# Computed values of Young's modulus and volume per atom for crystals that contain niobium

The table below lists the Young's modulus and volume per atom of 18 crystals that contain niobium. All values were calculated with SevenNet-0 using SevenNet.

| crystal | Young's modulus (GPa) | volume per atom (Å³) |
|---|---|---|
| Nb3Hg (Pm-3n) | 120.2 | 18.7 |
| TaNbAg2O6 (C2) | 43.1 | 16.8 |
| Nb2SiS (Imm2) | 123.9 | 16.5 |
| NbRe2Mo (C2/m) | 118.4 | 16.0 |
| ZrNbSi4 (C2/m) | 134.0 | 16.0 |
| TaNb2Al7Cu2 (Cm) | 105.9 | 15.5 |
| Ba4Zr2TiNbO12 (I4/mmm) | 208.5 | 14.6 |
| TaNbSiC (R3m) | 174.7 | 14.2 |
| Nb3Al5Co4 (Pm) | 130.0 | 14.2 |
| Sr2NbSnO6 (P4/mmm) | 179.8 | 14.0 |
| TaNbPb2O6 (P4/mmm) | 144.0 | 13.8 |
| HfTi2NbO8 (C222) | 85.2 | 12.9 |
| YNbO4 (C2/c) | 134.9 | 12.8 |
| LuScTaNbO8 (P2) | 149.0 | 12.4 |
| Ta2NbC3 (Immm) | 344.9 | 11.3 |
| Hf2TiNbO8 (P1) | 192.6 | 11.1 |
| HfTa4NbN6 (Cm) | 289.9 | 11.0 |
| NbN (NiAs type) | 362.6 | 11.0 |

Crystals with a higher Young's modulus tend to have a smaller volume per atom. An exception is provided by ZrNbSi4 and HfTi2NbO8. The Young's modulus is higher for ZrNbSi4, at 134.0 GPa compared with 85.2 GPa, yet the volume per atom of ZrNbSi4 is larger, at 16.0 Å³ compared with 12.9 Å³. The 3 crystals that contain hafnium have a mean volume per atom of 11.7 Å³, while the mean for the remaining crystals is 14.5 Å³.